The Fermi velocity and formation energy of crystals that contain sulfur, as calculated

For 7 crystals that contain sulfur, I calculated the Fermi velocity and formation energy with PBEsol in GPAW, and the results are in the table below. Keep in mind that the mean atomic mass comes from the formula, not from the calculations.

```
crystal          mean atomic mass (u)  mean Fermi velocity (×10⁵ m/s)  formation energy (eV/atom)
MgCuS2 (C2/m)                   37.99                            4.58                      -0.737
Ni2SO (P3m1)                    41.36                            2.86                      -0.436
CuS (rock salt)                 47.80                            7.88                      -0.163
YS (P6_3/mmc)                   60.48                            4.55                      -1.889
ZnHgS2 (P4/mmm)                 82.52                            6.63                      -0.262
CuHgTeS (P3m1)                 105.95                            4.72                      -0.122
AuBiS2 (P3m1)                  117.52                            5.02                       0.027
```

Of all the crystals here, AuBiS2 has the highest formation energy (0.027 eV/atom) and YS the lowest (-1.889 eV/atom). Where the formation energy is higher, the mean atomic mass tends to be higher too. Ni2SO and YS go the other way. The formation energy is -0.436 eV/atom for Ni2SO and -1.889 eV/atom for YS, so higher for Ni2SO, but the mean atomic mass of Ni2SO is lower, 41.36 u against 60.48 u.